**Computed effective hole mass and effective electron mass for crystals that contain gallium**

For 19 crystals that contain gallium I ran PBEsol calculations in Quantum ESPRESSO to get the effective hole mass and effective electron mass. The values are in the table. I took the mean atomic mass from the formula, not from the calculations.

```
crystal      structure  hole mass (mₑ)  mean atomic mass (u)  electron mass (mₑ)
Al2Ga2InAs5      I-4m2           0.113                 68.28                0.05
Al3Ga4As7           P1           0.140                 63.16                0.06
AlGa3SbP3          R3m           0.178                 56.35                0.13
ScAl2Ga3P6        P3m1           0.395                 41.16                0.70
ScGaIn4N6           Cm           0.401                 54.83                0.15
Ga6PN5              Cm           0.433                 43.28                0.19
YGaN2         I4_1/amd           0.529                 46.66                0.41
Al3Ga5N8            Cm           0.548                 33.85                0.22
Al3Ga2InN6          Cm           0.576                 34.94                0.24
Al2GaN3             Cm           0.579                 27.62                0.26
Al2GaN3           Immm           0.718                 27.62                0.38
ScAl3Ga4N8          Pm           0.736                 32.30                0.25
Al6GaBN8            Pm           0.828                 22.16                0.34
ScGa2N3          I-4m2           0.975                 37.74                0.25
ScGaB2N4            Cm           1.178                 24.04                0.80
YAl2GaN4            Cm           1.741                 33.58                0.24
Y2GaBN4           P3m1           1.759                 39.30                0.21
Zn2AlGa3O8        R-3m           1.891                 35.35                0.26
NaGaGe2O6         C2/c           3.808                 33.40                0.32
```

I see a tendency for the mean atomic mass to be lower where the effective hole mass is larger. I note Y2GaBN4 as an exception. Against Al2GaN3 (Cm), it has the larger effective hole mass (1.759 mₑ against 0.579 mₑ), while its mean atomic mass is higher (39.30 u against 27.62 u). The effective hole mass of NaGaGe2O6, 3.808 mₑ, is the largest effective hole mass here, while that of Al2Ga2InAs5, 0.113 mₑ, is the smallest effective hole mass. These calculations don't tell me whether all of these crystals can actually be made. Some exist only on paper.